The table covers 12 crystals of space group R-3 that contain oxygen. Their density and volume per atom were not measured but calculated, using PET-MAD-S 1.6 as implemented in UPET 0.3.1. Mean atomic masses were taken from the formulas, not from the calculations.

| crystal | mean atomic mass (u) | density (g/cm³) | volume per atom (Å³) |
|---|---|---|---|
| La2MgBiO6 | 60.7 | 7.165 | 14.1 |
| WTeO6 | 50.9 | 6.962 | 12.1 |
| Na2TaNbO6 | 41.6 | 5.843 | 11.8 |
| MgSnO3 | 38.2 | 5.616 | 11.3 |
| Cu2WSnO6 | 52.6 | 7.973 | 10.9 |
| CaZnC2O6 | 22.5 | 3.498 | 10.7 |
| MgCdC2O6 | 25.7 | 4.142 | 10.3 |
| TiZnO3 | 32.2 | 5.204 | 10.3 |
| WSO6 | 39.0 | 6.527 | 9.9 |
| Li6WO6 | 24.7 | 4.225 | 9.7 |
| MgGeO3 | 29.0 | 4.956 | 9.7 |
| MgSiO3 | 20.1 | 3.805 | 8.8 |

- The volume per atom was largest for La2MgBiO6 and smallest for MgSiO3, with values of 14.1 Å³ and 8.8 Å³.
- A higher mean atomic mass tended to go with a larger volume per atom in this table.
- WSO6 and CaZnC2O6 did not fit this. The mean atomic mass of WSO6 was higher (39.0 u against 22.5 u), but its volume per atom, 9.9 Å³, was smaller than the 10.7 Å³ of CaZnC2O6.
- Likewise, Cu2WSnO6 had a higher mean atomic mass than Na2TaNbO6, 52.6 u compared with 41.6 u. Its volume per atom, at 10.9 Å³, was nevertheless smaller than the 11.8 Å³ recorded for Na2TaNbO6.
- For the series MgSiO3 8.8 Å³, MgGeO3 9.7 Å³, MgSnO3 11.3 Å³, where one element was replaced by the next heavier one in its group each time, the volume per atom rose throughout.